Here we have 7 sheets that contain iodine, and for each of them the band gap, electron affinity and ionisation energy as calculated with PBEsol+D3(BJ). The calculations were run in GPAW. For the structures themselves we relied on a previous relaxation with PBE+D3(BJ).

```
crystal	form	band gap (eV)	electron affinity (eV)	ionisation energy (eV)
Li4I2O	single layer	4.48	1.53	6.017
CdI2	2 layers	2.44	3.75	6.184
BiI3	4 layers	2.30	3.81	6.106
LiIO4	2 layers	2.17	6.16	8.323
PbI2	4 layers	2.16	3.98	6.148
SbAsI6	2 layers	1.93	3.81	5.740
MgHgI4	2 layers	1.76	4.40	6.161
```

If we compare the electron affinity with the band gap, the one generally rises as the other falls, though not in every case. LiIO4 does not fit this tendency: its electron affinity is larger than that of SbAsI6 (6.16 eV against 3.81 eV), yet its band gap is larger (2.17 eV against 1.93 eV).